This table collects calculated change in volume per atom and distance to the site's neighbours for 11 phosphorus-doped crystals, obtained with MACE-MPA-0+D3(BJ) in MACE.

| crystal | crystal structure | defect | change in volume (%) | mean distance to neighbours (Å) |
|---|---|---|---|---|
| LiC | Immm | P-doped, cell of 32 atoms | 1.996 | 1.58 |
| AlCuO2 | P6_3/mmc | P-doped, cell of 32 atoms | 4.421 | 2.20 |
| GaInSeS | P-6m2 | P-doped, cell of 32 atoms | -0.337 | 2.34 |
| WSe2 | P6_3/mmc | P-doped, cell of 24 atoms | -0.623 | 2.41 |
| W2Mo2SeS7 | P3m1 | P-doped, cell of 48 atoms | -0.261 | 2.41 |
| WMoSe2S2 | P3m1 | P-doped, cell of 24 atoms | -1.762 | 2.41 |
| W3MoS8 | P-6m2 | P-doped, cell of 36 atoms | -0.412 | 2.41 |
| BiVO4 | I4_1/a | P-doped, cell of 24 atoms | 0.379 | 2.46 |
| PtSn2S6 | C2/m | P-doped, cell of 27 atoms | -0.844 | 2.49 |
| ZrHfSeS3 | P3m1 | P-doped, cell of 24 atoms | -0.450 | 2.58 |
| Sb4Te3Se3 | P1 | P-doped, cell of 30 atoms | -1.959 | 2.90 |

The change in volume per atom ranges from -1.959 % for P-doped Sb4Te3Se3 to 4.421 % for P-doped AlCuO2. Most crystals with a larger change in volume per atom show a smaller distance to the site's neighbours. An exception appears when P-doped ZrHfSeS3 is compared with P-doped WMoSe2S2. With a change in volume per atom of -0.450 % against -1.762 %, P-doped ZrHfSeS3 has the larger change in volume per atom, while its distance to the site's neighbours (2.58 Å) is larger than that of P-doped WMoSe2S2 (2.41 Å). A similar exception appears for P-doped BiVO4 relative to P-doped WSe2. Its change in volume per atom is larger (0.379 % against -0.623 %), while its distance to the site's neighbours is larger (2.46 Å against 2.41 Å). The mean change in volume per atom is -0.899 % for the 6 crystals that contain selenium and 1.108 % for the others.